This table collects calculated density, density of states near the Fermi level and volume per atom for 11 crystals of space group Cm that contain tin, obtained with PBEsol in VASP.

| crystal | density (g/cm³) | DOS within 0.2 eV of the Fermi level (states/eV per atom) | volume per atom (Å³) |
|---|---|---|---|
| SiGe2Sn3 | 5.26 | 0.07 | 27.9 |
| Si2GeSnC2 | 4.97 | 0.12 | 15.1 |
| Sn9C | 5.96 | 0.15 | 30.1 |
| Zn3Sn2Se4S | 6.07 | 0.15 | 21.4 |
| Si3Sn2C3 | 4.90 | 0.18 | 15.2 |
| In4Ag5Sn | 8.91 | 0.33 | 20.8 |
| Cu3Sn2Sb2 | 8.08 | 0.37 | 19.7 |
| CdGe2SnSb4 | 6.00 | 0.40 | 29.9 |
| Ni3Sn2Sb2 | 8.77 | 0.41 | 17.8 |
| Ni3Sn2Bi2 | 10.41 | 0.45 | 18.9 |
| AgSnSb3 | 8.08 | 0.49 | 24.3 |

Ni3Sn2Bi2 has the highest density in the set, 10.41 g/cm³, while Si3Sn2C3 has the lowest density, 4.90 g/cm³. As a tendency, the density of states near the Fermi level increases with the density. In4Ag5Sn has a higher density than AgSnSb3, 8.91 g/cm³ against 8.08 g/cm³. Its density of states near the Fermi level is nevertheless lower, 0.33 states/eV per atom against 0.49 states/eV per atom. The mean density is 5.04 g/cm³ for the 3 crystals that contain silicon and 7.79 g/cm³ for the others.